Width of the top valence band, band gap and c/a ratio across crystals with the wurtzite structure

Using the unnamed code at the PBEsol level, we have calculated the width of the top valence band, band gap and c/a ratio of 7 crystals with the wurtzite structure, and the table below sets them side by side.

| crystal | top valence band width (eV) | band gap (eV) | c/a |
|---|---|---|---|
| BAs | 4.7 | 1.02 | 1.66 |
| CuI | 1.5 | 1.22 | 1.65 |
| AlAs | 2.5 | 1.64 | 1.64 |
| GaN | 2.8 | 1.88 | 1.63 |
| CdS | 1.7 | 1.09 | 1.63 |
| MgTe | 1.4 | 2.39 | 1.62 |
| BeO | 2.4 | 7.45 | 1.62 |

The table suggests that the band gap generally runs against the c/a ratio: crystals whose c/a ratio is larger mostly have a band gap that is smaller. Looking closely, AlAs and CdS do not fit the pattern. The c/a ratio is 1.64 for AlAs and 1.63 for CdS, while the band gap is 1.64 eV for AlAs and 1.09 eV for CdS, so the band gap of AlAs is larger. Of the crystals in the table, BeO has the largest band gap, 7.45 eV, and BAs the smallest, 1.02 eV.